# Calculated electron affinity, minimum direct gap and ionisation energy, films that contain magnesium

Below are electron affinity, minimum direct gap and ionisation energy for 6 films that contain magnesium. All numbers come from our own revPBE calculations in SIESTA. We take structures that were relaxed beforehand with PBEsol, not with the method of these calculations.

```
crystal,crystal structure,film,electron affinity (eV),minimum direct gap (eV),ionisation energy (eV)
MgSnAs2(11-20),R3m,4.3 Å,3.92,1.4,5.3
La2MgTiO6(010),P2_1/c,8.4 Å,2.53,3.1,5.6
MgSiO3(001),C2/m,11.0 Å,3.05,2.8,5.8
MgGeO3(100),C2/m,6.2 Å,3.89,3.8,7.6
Mg6Te5Se(10-10),P-3m1,3.6 Å,3.63,0.6,4.2
Mg2CdO3(100),C2/m,19.8 Å,2.49,2.2,4.4
```

The electron affinity spans from 2.49 eV for Mg2CdO3(100) to 3.92 eV for MgSnAs2(11-20). Comparing the electron affinity with the ionisation energy across the table reveals no clear pattern. The electron affinity hardly separates MgSnAs2(11-20) (3.92 eV) from MgGeO3(100) (3.89 eV). The ionisation energy does, with 5.3 eV against 7.6 eV.